Values of formation energy and lattice parameter c in crystals of space group I-4

The formation energy and lattice parameter c in this table rest on calculations with r2SCAN+SOC in the unnamed plane-wave code and cover 16 crystals of space group I-4. The formula of each crystal fixes its mean atomic mass, so this column is not a calculated result.

<table>
<tr><th>crystal</th><th>formation energy (eV/atom)</th><th>c (Å)</th><th>mean atomic mass (u)</th></tr>
<tr><td>TlCu2BSe4</td><td>-0.21</td><td>10.9826</td><td>82</td></tr>
<tr><td>LiGaSnS4</td><td>-0.88</td><td>10.1775</td><td>46</td></tr>
<tr><td>GaCu2BSe4</td><td>-0.37</td><td>10.4556</td><td>65</td></tr>
<tr><td>GaAuSnS4</td><td>-0.46</td><td>10.4346</td><td>73</td></tr>
<tr><td>AlCu2BSe4</td><td>-0.45</td><td>10.4444</td><td>60</td></tr>
<tr><td>NaGaSnS4</td><td>-0.86</td><td>9.1525</td><td>49</td></tr>
<tr><td>Cu2ZnSnSe4</td><td>-0.47</td><td>11.3836</td><td>78</td></tr>
<tr><td>LiCuHgPbTe4</td><td>-0.34</td><td>12.4589</td><td>124</td></tr>
<tr><td>GaAgSnS4</td><td>-0.57</td><td>10.1963</td><td>61</td></tr>
<tr><td>In2AgAuS4</td><td>-0.50</td><td>11.4053</td><td>83</td></tr>
<tr><td>Cd2SiGeAs4</td><td>-0.18</td><td>11.1201</td><td>78</td></tr>
<tr><td>HfZnCu2Se4</td><td>-0.75</td><td>11.4146</td><td>86</td></tr>
<tr><td>MgSi2GeN4</td><td>-0.72</td><td>7.8656</td><td>26</td></tr>
<tr><td>InCu2BSe4</td><td>-0.34</td><td>10.8365</td><td>71</td></tr>
<tr><td>In2CuAgS4</td><td>-0.62</td><td>11.3529</td><td>66</td></tr>
<tr><td>Cd2SiGeP4</td><td>-0.23</td><td>10.6534</td><td>56</td></tr>
</table>

The lattice parameter c ranges from 7.8656 Å for MgSi2GeN4 to 12.4589 Å for LiCuHgPbTe4. As a rule, the mean atomic mass is higher where the lattice parameter c is larger, with some exceptions. One exception involves Cd2SiGeP4 and GaAuSnS4. The lattice parameter c of Cd2SiGeP4 (10.6534 Å) exceeds that of GaAuSnS4 (10.4346 Å), while its mean atomic mass (56 u) is lower than that of GaAuSnS4 (73 u). In the series AlCu2BSe4 10.4444 Å, GaCu2BSe4 10.4556 Å, InCu2BSe4 10.8365 Å, TlCu2BSe4 10.9826 Å, one element moves down its group of the periodic table, and the lattice parameter c rises at each step.